For 14 crystals that contain silver we ran PBEsol calculations in VASP. The table shows the resulting mean nearest-neighbour distances. The mean atomic mass in the table is not a calculated result. It follows directly from the formula.

```
crystal,mean atomic mass (u),mean nearest-neighbour distance (Å)
FeAgS2O8 (C2/m),30,1.58
KAgH2O2 (Pma2),30,1.48
AgNO2 (Imm2),38,1.49
K2AgSbCl6 (Fm-3m),52,2.83
InAgW2O8 (P2/c),60,1.91
AlCu2Ag (R3m),65,2.57
AlCuAg (C2/m),66,2.58
SrAg4CS (P-6m2),80,2.33
Ag2S (P6_3/mmc),83,2.69
Al2CuAgTe4 (P1),92,2.57
NiAg3 (P4/mmm),96,2.68
GaAgTe2 (P3m1),108,2.64
Ag9Sn5 (P3m1),112,2.90
LiGd3Ag4 (Im-3m),114,3.07
```

Crystals with a larger mean nearest-neighbour distance tend to have a higher mean atomic mass as well, though not in every case. An example that breaks the pattern: K2AgSbCl6 (mean nearest-neighbour distance 2.83 Å, mean atomic mass 52 u) and Al2CuAgTe4 (mean nearest-neighbour distance 2.57 Å, mean atomic mass 92 u). Although the mean nearest-neighbour distance of K2AgSbCl6 is larger, its mean atomic mass is lower. LiGd3Ag4 comes out on top in mean nearest-neighbour distance, at 3.07 Å, while KAgH2O2 sits at the bottom with 1.48 Å.